### Calculated mean nearest-neighbour distance and formation energy of crystals that contain hafnium

We calculate the mean nearest-neighbour distance and formation energy of 6 crystals that contain hafnium with r2SCAN, using VASP 6.6.1, and collect the results in the table below. The mean atomic mass is not a calculated result. It follows from the formula.

| crystal | structure | mean nearest-neighbour distance (Å) | mean atomic mass (u) | formation energy (eV/atom) |
|---|---|---|---|---|
| Hf3SnO8 | I2_12_12_1 | 2.04 | 65 | −3.37 |
| Hf3Nb2S10 | I4/mmm | 2.65 | 69 | −1.11 |
| HfCo6Si3Ge3 | P-6m2 | 2.37 | 64 | −0.35 |
| Zr4Hf8AlGa3 | Fmm2 | 3.00 | 127 | −0.17 |
| HfGe5Pb4 | I-4 | 2.69 | 137 | 0.28 |
| HfGeSnC | R3m | 2.26 | 95 | 0.44 |

As a rule, where the mean atomic mass is higher, the mean nearest-neighbour distance is larger too. Compare Hf3SnO8 with HfCo6Si3Ge3: Hf3SnO8 has the higher mean atomic mass, 65 u against 64 u, while its mean nearest-neighbour distance of 2.04 Å is smaller than the 2.37 Å of HfCo6Si3Ge3. The mean nearest-neighbour distance ranges from 2.04 Å for Hf3SnO8 to 3.00 Å for Zr4Hf8AlGa3.